### Crystals that contain tantalum and their calculated volume per atom, maximum zone-centre phonon frequency without LO shift and minimum optical phonon frequency

Below are the volume per atom, maximum zone-centre phonon frequency without LO shift and minimum optical phonon frequency of 16 crystals that contain tantalum. All values were calculated at the PET-OMat-S level with UPET.

```
crystal      structure  volume per atom (Å³)  max. phonon at Γ, no LO shift (cm⁻¹)  min. optical phonon at Γ (cm⁻¹)
Ta2PdO6       P4_2/mnm                 12.41                                 845.3                            48.92
Ta3NbPt2        Pmc2_1                 17.57                                 229.6                            39.67
Ta2ZnSi           Pmmm                 15.86                                 307.4                            24.74
LaTaSe4         Cmc2_1                 26.76                                 235.2                           −75.82
TaNbP2            P3m1                 19.30                                 435.9                           −69.70
TiTaVC2            R3m                 11.75                                 660.2                           130.79
Ti2TaAl6          C222                 16.81                                 335.0                           −89.51
TaSiC           P3_212                 12.30                                 508.2                          −108.37
Ta2Nb3CN4         Amm2                 11.16                                 640.1                           100.42
TaNbSe8           P422                 22.86                                 251.1                            98.26
Ti2Ta2NiIr5       P4mm                 15.32                                 257.3                            44.36
TaVS5             I4mm                 32.14                                 474.6                          −107.21
HfTaN2           P-6m2                 11.14                                 557.0                           121.00
Ta2W         CdI2 type                 17.47                                 154.4                           110.78
HfTaNb2N4         P2/m                 11.16                                 532.1                          −184.19
Ta2MoO8           Cmm2                 14.14                                 915.2                          −290.55
```

The volume per atom does not follow the minimum optical phonon frequency in any recognisable pattern here. With minimum optical phonon frequencies of −108.37 cm⁻¹ and −107.21 cm⁻¹, TaSiC and TaVS5 hardly differ in this respect, whereas their volumes per atom of 12.30 Å³ and 32.14 Å³ do. The minimum optical phonon frequency ranges from −290.55 cm⁻¹ for Ta2MoO8 to 130.79 cm⁻¹ for TiTaVC2.

Any negative entry among the phonon frequencies represents an imaginary mode. Its presence means that this form of the structure is not stable.